For 6 crystals with the bcc structure, I ran CHGNet 0.3.0 calculations in the chgnet package and collected the elastic constant C44, shear modulus and lattice parameter a in the table below.

```
crystal,C44 (GPa),shear modulus (GPa),a (Å)
Fe,78.41,26,2.847
W,62.35,54,3.185
V,43.51,47,2.996
Mo,43.47,48,3.169
Ta,29.95,27,3.324
Nb,4.78,10,3.330
```

There is a tendency for the lattice parameter a to be smaller where the elastic constant C44 is higher. W and V go against this: the elastic constant C44 of W is higher (62.35 GPa against 43.51 GPa), yet its lattice parameter a is larger (3.185 Å against 2.996 Å).